We calculated the gap between filled and empty levels and maximum atomic spin moment of 8 point defects in crystals that contain gallium with r2SCAN as implemented in VASP 6.6.1, and the table that follows reports the values obtained. Before these calculations, the crystal structures had been relaxed with PBEsol.

| crystal | crystal structure | defect | gap between filled and empty levels (eV) | max. spin moment of an atom (μB) |
|---|---|---|---|---|
| Al2GaInO6 | R3 | Cd-doped, cell of 40 atoms | 0.0 | 0.116 |
| Al2GaAs2P | P3m1 | P interstitial, cell of 25 atoms | 0.0 | 0.159 |
| AlGaIn2O6 | P-6m2 | Zn-doped, cell of 40 atoms | 0.0 | 0.171 |
| AlGaAsP | Pmm2 | As interstitial, cell of 33 atoms | 0.1 | 0.175 |
| Al3Ga2InP6 | Cm | Ga vacancy (site 1 of 2), cell of 23 atoms | 0.4 | 0.240 |
| AlGaO3 | R32 | Ga vacancy, cell of 39 atoms | 0.0 | 0.467 |
| GaAlN2 | P3m1 | Al vacancy (site 2 of 2), cell of 31 atoms | 0.5 | 0.538 |
| ScAl2GaO6 | Cm | Al vacancy (site 2 of 2), cell of 29 atoms | 0.3 | 0.717 |

As a rule, though not without exceptions, the crystals with a larger maximum atomic spin moment are also those with a larger gap between filled and empty levels. An exception to the trend appears when the Ga vacancy in AlGaO3 is compared with the As interstitial in AlGaAsP. The maximum atomic spin moment of the Ga vacancy in AlGaO3, 0.467 μB, is larger than that of the As interstitial in AlGaAsP, 0.175 μB, and still its gap between filled and empty levels is smaller, 0.0 eV against 0.1 eV. The mean gap between filled and empty levels amounts to 0.1 eV among the 4 crystals that contain oxygen and to 0.2 eV among the remaining ones.